**Elemental crystals: mean nearest-neighbour distance, Debye temperature, density of states near the Fermi level and density**

The calculations used PW91 as implemented in VASP 6.6.1. They were carried out for 13 elemental crystals. The table gives the resulting mean nearest-neighbour distance, Debye temperature, density of states near the Fermi level and density. PW91 usually gives volumes slightly larger than measured. Densities are therefore slightly too low.

```
crystal  structure  mean nearest-neighbour distance (Å)  elastic Debye temperature (K)  DOS within 0.2 eV of the Fermi level (states/eV per atom)  density (g/cm³)
Ru             fcc                                2.698                            539                                                      1.118            12.08
Rh             fcc                                2.713                            480                                                      1.375            12.11
Ni             fcc                                2.488                            478                                                      1.740             8.95
Mo             bcc                                2.741                            450                                                      0.638            10.05
Al             fcc                                2.862                            430                                                      0.410             2.70
Ir             fcc                                2.747                            424                                                      0.965            21.78
W              bcc                                2.763                            362                                                      0.474            18.80
Ge         diamond                                2.503                            330                                                      0.027             5.00
Pd             fcc                                2.790                            258                                                      2.230            11.51
Ta             bcc                                2.876                            246                                                      1.364            16.40
Pt             fcc                                2.815                            216                                                      1.909            20.55
Au             fcc                                2.945                            127                                                      0.292            18.10
Ba             bcc                                4.332                            105                                                      1.253             3.64
```

- Sorted by Debye temperature, the table starts with Ba at 105 K. It ends with Ru at 539 K.
- Where the Debye temperature is higher, the mean nearest-neighbour distance is mostly smaller.
- Compare Mo with Ge. Mo has the higher Debye temperature of the two, 450 K against 330 K. Its mean nearest-neighbour distance is still larger, 2.741 Å against 2.503 Å. This pair is an exception.